## Table of elastic constant C33, bulk modulus and elastic constant C13 for crystals that contain silicon

The table lists the elastic constant C33, bulk modulus and elastic constant C13 of 8 crystals that contain silicon. All values were calculated with PET-OMat-S in UPET.

| crystal | C33 (GPa) | bulk modulus (GPa) | C13 (GPa) |
|---|---|---|---|
| Si3Sn (P-4m2) | 108.38 | 69.3 | 48.7 |
| Ta3Si3Ge5C (P3m1) | 183.82 | 85.8 | 89.5 |
| Si5C (P3m1) | 246.71 | 98.9 | 57.4 |
| Si3GeC2 (P3m1) | 231.57 | 133.5 | 101.1 |
| CoPt2Si6 (I4/mmm) | 204.11 | 148.6 | 136.9 |
| ZrCoRuSi2 (I-4m2) | 296.79 | 176.9 | 118.3 |
| Nb3Co3SiGe2 (P-62m) | 261.35 | 188.2 | 155.7 |
| Si5PbN8 (I-4) | 306.78 | 213.2 | 165.6 |

The elastic constant C33 and the bulk modulus tend to rise together. A crystal with a higher elastic constant C33 usually has a higher bulk modulus too. Si5C and CoPt2Si6 go against this trend. The elastic constant C33 of Si5C is higher (246.71 GPa against 204.11 GPa). But its bulk modulus is lower (98.9 GPa against 148.6 GPa). The elastic constant C33 is highest for Si5PbN8, at 306.78 GPa. It is lowest for Si3Sn, at 108.38 GPa.